Computed formation energy and volume per atom for a set of crystals of two elements

Calculated values of formation energy and volume per atom are reported here for 8 crystals of two elements. They were obtained with the unnamed code at the r2SCAN level. The mean atomic mass listed in the table is not a calculated quantity but follows directly from the chemical formula.

```json
[
  {"crystal": "InBi", "structure": "Immm", "mean atomic mass (u)": 161.9, "formation energy (eV/atom)": 0.0063, "volume per atom (Å³)": 29.922},
  {"crystal": "HfMo", "structure": "CsCl type", "mean atomic mass (u)": 137.2, "formation energy (eV/atom)": 0.0621, "volume per atom (Å³)": 18.118},
  {"crystal": "La7Sc", "structure": "P-6m2", "mean atomic mass (u)": 127.2, "formation energy (eV/atom)": 0.0400, "volume per atom (Å³)": 35.902},
  {"crystal": "Ga8Pb3", "structure": "Immm", "mean atomic mass (u)": 107.2, "formation energy (eV/atom)": 0.0610, "volume per atom (Å³)": 22.460},
  {"crystal": "Ti2Ta", "structure": "Cmcm", "mean atomic mass (u)": 92.2, "formation energy (eV/atom)": 0.0891, "volume per atom (Å³)": 17.570},
  {"crystal": "TaO2", "structure": "rutile", "mean atomic mass (u)": 71.0, "formation energy (eV/atom)": -2.8045, "volume per atom (Å³)": 11.714},
  {"crystal": "NiSi", "structure": "Pmmn", "mean atomic mass (u)": 43.4, "formation energy (eV/atom)": -0.4146, "volume per atom (Å³)": 11.316},
  {"crystal": "Mg3N2", "structure": "P6_3/mmc", "mean atomic mass (u)": 20.2, "formation energy (eV/atom)": -0.8541, "volume per atom (Å³)": 12.511}
]
```

- The values of volume per atom span the interval between 11.316 Å³, for NiSi, and 35.902 Å³, for La7Sc.
- On the whole, the volume per atom tends to be larger where the mean atomic mass is higher.
- A comparison of InBi and La7Sc runs against this tendency. InBi has the higher mean atomic mass of the two (161.9 u against 127.2 u), while its volume per atom (29.922 Å³) is smaller than that of La7Sc (35.902 Å³).